**Table of elastic constant C33 and bulk modulus for crystals of space group P3m1 that contain sulfur**

For 8 crystals of space group P3m1 that contain sulfur, the table gives the elastic constant C33 and bulk modulus as calculated with SevenNet-0 in SevenNet.

| crystal | C33 (GPa) | bulk modulus (GPa) |
|---|---|---|
| Hg2SeS | 69.5 | 44.23 |
| Cd2SeS | 75.1 | 47.41 |
| Mg3Se2S | 88.7 | 48.05 |
| Zn2TeS | 89.3 | 51.23 |
| ZnHg2S3 | 91.7 | 51.47 |
| Zn3TeSeS | 97.0 | 56.32 |
| CdCu3S4 | 105.5 | 72.99 |
| Zn2SeS | 111.2 | 62.83 |

The table shows a tendency for bulk modulus and elastic constant C33 to rise together. The tendency does not hold for CdCu3S4 and Zn2SeS. With 72.99 GPa against 62.83 GPa, CdCu3S4 has the higher bulk modulus, yet its elastic constant C33 (105.5 GPa) is lower than that of Zn2SeS (111.2 GPa). CdCu3S4 shows the highest bulk modulus in the table, at 72.99 GPa, while Hg2SeS has the lowest, at 44.23 GPa.